In the table, calculated values of the maximum shift of a host atom, outward shift of the neighbours and defect formation energy are given for 12 point defects in crystals that contain arsenic. The calculations were performed with MACE at the MACE-MPA-0 level.

| crystal | crystal structure | defect | max. shift of a host atom (Å) | mean outward shift of neighbours (Å) | defect formation energy (eV) |
|---|---|---|---|---|---|
| In5SbAs3P | Cm | As vacancy (site 2 of 3), cell of 29 atoms | 0.820 | −0.483 | 1.71 |
| Al4InAs2P3 | R3m | P vacancy (next to 3 Al and 1 In), cell of 29 atoms | 0.808 | −0.252 | 2.97 |
| Al2SbAs | Cm | Al vacancy (site 5 of 6), cell of 23 atoms | 0.434 | −0.265 | 2.23 |
| Al2AsP | R3m | P vacancy, +1.2% biaxial strain in the (0001) plane, cell of 27 atoms | 0.494 | −0.261 | 3.71 |
| Ga2In2AsP3 | R3m | As vacancy, cell of 31 atoms | 0.483 | −0.455 | 1.28 |
| GaAs | wurtzite | Ga-on-As antisite, cell of 36 atoms | 0.030 | −0.013 | 0.63 |
| CoAgAs4 | P2_1/c | Co vacancy, cell of 23 atoms | 1.768 | −0.186 | 1.70 |
| Ga2BiAs | P-4m2 | As-on-Bi antisite, cell of 32 atoms | 0.193 | −0.188 | −0.58 |
| TaNbAsP | Imm2 | P vacancy, cell of 35 atoms | 0.059 | 0.007 | 3.84 |
| GaInAsN | P3m1 | As vacancy, cell of 35 atoms | 0.406 | −0.165 | 1.85 |
| GaAlAs2 | P-4m2 | Al-on-Ga antisite, cell of 32 atoms | 0.015 | −0.014 | −0.26 |
| Hf3As2S3 | P-62m | As vacancy, cell of 23 atoms | 0.238 | 0.189 | 2.03 |

Crystals with a larger maximum shift of a host atom tend to have a smaller outward shift of the neighbours. Not every pair fits. For the Co vacancy in CoAgAs4 the maximum shift of a host atom is 1.768 Å and the outward shift of the neighbours is −0.186 Å. For the Al vacancy in Al2SbAs they are 0.434 Å and −0.265 Å. The outward shift of the neighbours of the Co vacancy in CoAgAs4 is larger, although its maximum shift of a host atom is larger. The 4 crystals that contain indium have a mean outward shift of the neighbours of −0.339 Å, while the mean for the others is −0.091 Å. The outward shift of the neighbours ranges from −0.483 Å for the As vacancy in In5SbAs3P to 0.189 Å for the As vacancy in Hf3As2S3.

All defects are neutral. Their energies are given for atoms exchanged with the pure elements.